Calculated bulk moduli of crystals with the cubic perovskite structure

This table collects calculated bulk moduli for 8 crystals with the cubic perovskite structure, obtained with r2SCAN+SOC in the unnamed plane-wave code. Unlike the other columns, the mean atomic mass comes directly from the formula, not from the calculations.

| crystal | bulk modulus (GPa) | mean atomic mass (u) |
|---|---|---|
| CsCaF3 | 55 | 46.00 |
| CsHgBr3 | 28 | 114.64 |
| CsPbBr3 | 21 | 115.96 |
| TlCdF3 | 70 | 74.76 |
| CsCdF3 | 65 | 60.46 |
| LaAlO3 | 212 | 42.78 |
| BaZrO3 | 163 | 55.31 |
| CsHgCl3 | 34 | 87.97 |

As a tendency, bulk modulus and mean atomic mass move in opposite directions across these crystals. Against this tendency, TlCdF3 combines a higher bulk modulus than CsCaF3 (70 GPa against 55 GPa) with a mean atomic mass that is higher (74.76 u against 46.00 u).